Calculated mean nearest-neighbour distance and density of states near the Fermi level of crystals of four elements

The table below lists the calculated mean nearest-neighbour distance and density of states near the Fermi level of 10 crystals of four elements, obtained with r2SCAN in the unnamed code. Calculations of this kind do not show whether all of these crystals can be made, and some of them exist only on paper.

<table>
<tr><th>crystal</th><th>structure</th><th>mean nearest-neighbour distance (Å)</th><th>DOS within 0.2 eV of the Fermi level (states/eV per atom)</th></tr>
<tr><td>Fe2SnPbO6</td><td>P4/mmm</td><td>2.075</td><td>0.3</td></tr>
<tr><td>TaAlCoCu</td><td>P4mm</td><td>2.508</td><td>0.6</td></tr>
<tr><td>Ga2InBAs4</td><td>P3m1</td><td>2.343</td><td>0.0</td></tr>
<tr><td>InB2SbP2</td><td>P3m1</td><td>2.170</td><td>0.1</td></tr>
<tr><td>NiCuPdSb</td><td>Pmmm</td><td>2.668</td><td>0.7</td></tr>
<tr><td>AlInSbP</td><td>P3m1</td><td>2.564</td><td>0.0</td></tr>
<tr><td>ZrAlWC</td><td>P-6m2</td><td>2.358</td><td>0.6</td></tr>
<tr><td>SrZnCuGe2</td><td>I-4m2</td><td>2.678</td><td>0.2</td></tr>
<tr><td>MgCuH3F</td><td>Amm2</td><td>1.764</td><td>0.1</td></tr>
<tr><td>Ti2RuC2N</td><td>P-3m1</td><td>2.129</td><td>0.7</td></tr>
</table>

Of all entries, SrZnCuGe2 shows the largest mean nearest-neighbour distance (2.678 Å), while MgCuH3F shows the smallest (1.764 Å). For this set, knowing density of states near the Fermi level tells us little about mean nearest-neighbour distance.